## Table: bulk modulus, elastic constant C13, elastic constant C44 and Poisson's ratio of crystals that contain silicon

Runs in the unnamed code with PBEsol gave the bulk modulus, elastic constant C13, elastic constant C44 and Poisson's ratio of the 12 crystals that contain silicon listed in the table.

\begin{tabular}{lrrrrr}
\hline
crystal & structure & bulk modulus (GPa) & C13 (GPa) & C44 (GPa) & Poisson's ratio \\
\hline
ZrVSi2 & P4/mmm & 126.4 & 35 & 17 & 0.369 \\
TiNiSi4 & R-3m & 142.3 & 74 & 107 & 0.261 \\
BaPt4Si4 & I4/m & 137.3 & 86 & 38 & 0.336 \\
Zr2TaSi2 & P4/mbm & 168.4 & 109 & 135 & 0.222 \\
Hf2TaSi2 & P4/mbm & 175.4 & 115 & 141 & 0.223 \\
ScPdSi & P-62m & 145.2 & 118 & 89 & 0.286 \\
TiNiSi2 & P4/mmm & 171.0 & 118 & 53 & 0.362 \\
ThNi2Si2 & I4/mmm & 164.7 & 119 & 85 & 0.290 \\
TaSiGe2 & R-3m & 115.2 & 127 & 121 & 0.303 \\
Cd2SiGeN4 & I-4 & 173.7 & 145 & 116 & 0.300 \\
HfIrSi & P-62m & 232.6 & 153 & 113 & 0.282 \\
TaSiN2 & P3m1 & 258.4 & 170 & 123 & 0.279 \\
\hline
\end{tabular}

- A higher elastic constant C44 tended to go with a lower Poisson's ratio in this table.
- Against this tendency, the Poisson's ratio of TaSiGe2 (0.303) was higher than that of TiNiSi4 (0.261), even though TaSiGe2 had the higher elastic constant C44 (121 GPa against 107 GPa).
- The highest Poisson's ratio in the table was found for ZrVSi2, at 0.369. The lowest Poisson's ratio was that of Zr2TaSi2, at 0.222.
- The 4 crystals that contain tantalum had a mean Poisson's ratio of 0.257. The others had a mean of 0.311.